Exercise: volume per atom, minimum direct gap and density for crystals that contain hydrogen

This exercise uses 10 crystals that contain hydrogen. Their volume per atom, minimum direct gap and density come from calculations with HSE06+D3(BJ) in the unnamed code.

| crystal | structure | volume per atom (Å³) | minimum direct gap (eV) | density (g/cm³) |
|---|---|---|---|---|
| As2H2C9S2Cl2 | P-1 | 15.6 | 1.61 | 2.5 |
| MgH6C2 | P2_1/c | 8.2 | 4.92 | 1.2 |
| CdH6C2 | P2_1/c | 10.4 | 5.02 | 2.5 |
| H5C9SClO | P-1 | 11.1 | 2.05 | 1.7 |
| HSeC2 | C2/c | 14.7 | 1.68 | 2.9 |
| PTeH2C8F3 | P-1 | 13.3 | 1.66 | 2.6 |
| H3C4O | P2_1/c | 10.3 | 3.85 | 1.4 |
| H4C4NO | C2/c | 9.3 | 3.74 | 1.5 |
| H5C7 | P2_1 | 9.5 | 3.67 | 1.3 |
| H2SeC6S2I2 | P-1 | 17.0 | 0.28 | 3.5 |

There is a trend. A larger volume per atom tends to go with a higher density. Compare As2H2C9S2Cl2 and PTeH2C8F3. The volume per atom is larger for As2H2C9S2Cl2, 15.6 Å³ against 13.3 Å³. Still, the density of As2H2C9S2Cl2 is lower, 2.5 g/cm³ against 2.6 g/cm³. Recall the relation. Density equals mean atomic mass over volume per atom. If the mass is in u and the volume in Å³, the factor 1.6605 converts the result to g/cm³.